### Calculated transverse speed of sound, volume per atom and Poisson's ratio of crystals that contain nickel

The table below lists the transverse speed of sound, volume per atom and Poisson's ratio of 9 crystals that contain nickel, as calculated with EAM in LAMMPS.

```
crystal             transverse speed of sound (km/s)  volume per atom (Å³)  Poisson's ratio
Ni3Au (Pmmm)                                     1.8                  12.5            0.361
AlNiWMo (F-43m)                                  2.1                  15.5            0.364
Co3Ni3Pt2 (C2/m)                                 2.2                  11.7            0.357
Fe8Co4NiPd3 (Pmm2)                               2.2                  12.2            0.367
Ni3Pt (Cu3Au type)                               2.3                  11.4            0.350
Co4Ni2Cu5Pt (Pmm2)                               2.4                  11.5            0.329
Fe2CoNi2 (I4mm)                                  2.5                  11.2            0.338
FeNi6Pt (P4/mmm)                                 2.5                  11.2            0.331
FeCo3Ni4 (P2/m)                                  2.8                  11.1            0.322
```

The two properties tend to move in opposite directions: where the volume per atom is larger, the transverse speed of sound is usually lower. The comparison between AlNiWMo and Ni3Au departs from this pattern, since AlNiWMo has the larger volume per atom, 15.5 Å³ against 12.5 Å³, while its transverse speed of sound is higher, 2.1 km/s against 1.8 km/s. Among all entries, AlNiWMo shows the largest volume per atom and FeCo3Ni4 the smallest volume per atom, with values of 15.5 Å³ and 11.1 Å³ respectively.

Whether every crystal listed here can actually be made is not something these calculations reveal, and some are known only as hypothetical structures.